Distance to the site's neighbours and change in volume per atom, calculated with PBE in VASP, for 13 point defects in crystals that contain scandium. Values are below.

| crystal | crystal structure | defect | mean distance to neighbours (Å) | change in volume (%) |
|---|---|---|---|---|
| ScRu2 | P6_3/mmc | 8.33% Hf | 3.064 | −0.07 |
| ScNiSb | half-Heusler | Ir-doped, cell of 24 atoms | 2.702 | 1.83 |
| LuSc2N3 | Immm | Ba-doped, cell of 30 atoms | 2.544 | 4.24 |
| Sc3GaN4 | R-3m | 6.25% S | 2.404 | 3.36 |
| ScN | R-3m | 6.25% O, +2% biaxial strain in the (111) plane | 2.324 | −0.16 |
| Sc3InN4 | I4/mmm | Sn-doped, cell of 32 atoms | 2.269 | −0.16 |
| ScAl2InN4 | R3m | C-doped, cell of 32 atoms | 2.217 | 0.84 |
| Sc5In2N7 | R-3m | 20% Ti | 2.195 | −2.51 |
| Sc2GaN3 | C2/m | Ti-doped, cell of 24 atoms | 2.159 | −1.38 |
| ScInO3 | R-3 | 12.5% Ti | 2.037 | −0.09 |
| Ba2ScNbO6 | Fm-3m | Ti-doped, cell of 40 atoms | 2.006 | −0.47 |
| Mg2ScGa3O8 | Cm | Al-doped, cell of 28 atoms | 1.865 | −1.32 |
| ScAlN2 | P3m1 | 11.1% Si | 1.825 | −0.23 |

Distance to the site's neighbours and change in volume per atom tend to rise together here. There are exceptions. Compare Sc5In2N7 with 20% Ti and ScAlN2 with 11.1% Si. Sc5In2N7 with 20% Ti has the larger distance to the site's neighbours, 2.195 Å against 1.825 Å. But its change in volume per atom is smaller, −2.51 % against −0.23 %. ScRu2 with 8.33% Hf and Sc3GaN4 with 6.25% S are another exception. ScRu2 with 8.33% Hf has the larger distance to the site's neighbours (3.064 Å against 2.404 Å), but its change in volume per atom is smaller (−0.07 % against 3.36 %). 3 crystals contain oxygen. Their mean distance to the site's neighbours is 1.969 Å. The others average 2.370 Å.